Each of the 9 films that contain cobalt in the table was calculated with PBEsol in GPAW 26.7.0, and the columns give the resulting work function and net spin moment per atom.

```
crystal        crystal structure                     film  work function (eV)  net moment per atom (μB)
FeCoNi2(110)                Pmmm                    6.0 Å               5.169                       1.5
FeCo2Ni3(100)               C2/m                    8.0 Å               5.107                       1.4
TiAlCo(001)                    –   8 Å, Ti at the surface               3.834                       0.6
CoAg(11-20)                 R-3m                    9.3 Å               4.355                       0.9
Co3Pt2(111)                    –  10 Å, Pt at the surface               5.288                       1.1
CoNi4(001)                  C2/m                    5.2 Å               4.713                       0.9
CoNiPd(110)                 I4mm                    9.2 Å               4.961                       1.0
CoCu(100)                   C2/m                   12.1 Å               4.984                       0.8
Co5Ir(010)                  Cmmm                   21.0 Å               4.770                       1.4
```

The net spin moment per atom ranges from 0.6 μB for TiAlCo(001) to 1.5 μB for FeCoNi2(110). The work function generally follows the net spin moment per atom: a larger net spin moment per atom mostly comes with a larger work function. Co5Ir(010) has a larger net spin moment per atom than CoCu(100) (1.4 μB against 0.8 μB), yet its work function is smaller: 4.770 eV against 4.984 eV.